Below are the distance to the site's neighbours and change in volume per atom of 14 point defects in crystals that contain sulfur. All values come from SevenNet-0 calculations run in SevenNet.

```
crystal       crystal structure                      defect  mean distance to neighbours (Å)  change in volume (%)
Pb4Te2SeS                  Fmmm                      25% Cl                            3.280                   1.2
NaBiS2                     R-3m  As-doped, cell of 28 atoms                            2.948                   1.0
Zn2CdS3                      R3  Li-doped, cell of 24 atoms                            2.379                   0.0
MgZn4Se4S                   R3m  Te-doped, cell of 30 atoms                            2.686                   1.5
MgCdS2                     R-3m  Al-doped, cell of 28 atoms                            2.498                  −1.2
Sn2SeS                     R-3m  Br-doped, cell of 28 atoms                            3.191                   3.5
CdHg5S6                      Pm                      10% Al                            2.320                  −1.8
Cu2ZnSnS4                   I-4  Sb-doped, cell of 32 atoms                            2.561                   0.5
Mg4ZnHgSe2S4                 Cm   N-doped, cell of 24 atoms                            2.058                  −3.7
Zr2SN2                 P6_3/mmc   P-doped, cell of 40 atoms                            2.985                   0.1
CdPbSeS                     R3m  Zn-doped, cell of 28 atoms                            2.883                   0.1
Pb7Te2S5                   C2/m  Sb-doped, cell of 28 atoms                            2.999                   1.5
MgZn2HgS4                  P3m1  Sb-doped, cell of 32 atoms                            2.670                   2.4
Zn5SeS4                     R3m  Al-doped, cell of 30 atoms                            2.331                   0.3
```

The change in volume per atom is largest for Br-doped Sn2SeS (3.5 %) and smallest for N-doped Mg4ZnHgSe2S4 (−3.7 %). Broadly speaking, the crystals whose distance to the site's neighbours is larger are also the ones whose change in volume per atom is larger. The trend does not hold for P-doped Zr2SN2 and Sb-doped MgZn2HgS4. The distance to the site's neighbours is 2.985 Å for P-doped Zr2SN2 and 2.670 Å for Sb-doped MgZn2HgS4, while the change in volume per atom is 0.1 % for P-doped Zr2SN2, which is smaller than the 2.4 % of Sb-doped MgZn2HgS4. The same happens with Zn-doped CdPbSeS and Sb-doped Cu2ZnSnS4. The distance to the site's neighbours of Zn-doped CdPbSeS, at 2.883 Å, is larger than the 2.561 Å of Sb-doped Cu2ZnSnS4, but the change in volume per atom of Zn-doped CdPbSeS is smaller, at 0.1 % against 0.5 %.